For 16 crystals that contain antimony, we calculated the density, mean nearest-neighbour distance and minimum direct gap with PBEsol, using Quantum ESPRESSO. The results are collected in the table below. The mean atomic mass in the table is not a result of the calculations but follows directly from the formula.

| crystal | structure | density (g/cm³) | mean atomic mass (u) | mean nearest-neighbour distance (Å) | minimum direct gap (eV) |
|---|---|---|---|---|---|
| Cs3SbBr6 | Fm-3m | 3.690 | 99.99 | 3.14 | 2.77 |
| CsMnSb | P4/nmm | 5.436 | 103.20 | 3.03 | 0.62 |
| Cs3BiSbBr9 | P3m1 | 4.595 | 103.47 | 3.00 | 2.10 |
| Ca3SbP | Pmm2 | 2.703 | 54.59 | 2.90 | 0.35 |
| Mg6Sb3As | R-3m | 3.568 | 58.60 | 2.73 | 0.23 |
| Al3Sb2As | Imm2 | 4.107 | 66.56 | 2.53 | 1.08 |
| Al2Ga2Sb3P | Amm2 | 4.632 | 73.71 | 2.52 | 0.17 |
| Ga7SbAs6 | I-4m2 | 5.350 | 75.67 | 2.47 | 0.16 |
| Ga3SbAsP | Imm2 | 5.121 | 72.80 | 2.46 | 0.26 |
| Al4SbAs2P | Amm2 | 3.594 | 51.31 | 2.44 | 0.64 |
| K3SbO4 | P-43n | 3.098 | 37.88 | 2.18 | 2.81 |
| BaCaSb4O12 | P-31m | 5.393 | 47.58 | 2.07 | 3.01 |
| Na3SbO4 | P-43n | 3.493 | 31.84 | 2.07 | 2.34 |
| B5Sb2AsP2 | R3m | 4.999 | 43.44 | 2.03 | 1.33 |
| Li3SbO4 | I4/mmm | 4.668 | 25.82 | 2.01 | 2.32 |
| AuW2SbO8 | P2 | 8.524 | 67.87 | 1.88 | 1.49 |

Among these crystals, Cs3SbBr6 has the largest mean nearest-neighbour distance, 3.14 Å, and AuW2SbO8 the smallest, 1.88 Å. Crystals with a higher mean atomic mass tend to have a larger mean nearest-neighbour distance as well, although the trend is not strict.

AuW2SbO8 runs against this trend. Its mean atomic mass is higher than that of K3SbO4 (67.87 u against 37.88 u), yet its mean nearest-neighbour distance is smaller (1.88 Å against 2.18 Å). Al3Sb2As and AuW2SbO8 have nearly the same mean atomic mass, 66.56 u and 67.87 u, but clearly different mean nearest-neighbour distances, 2.53 Å and 1.88 Å.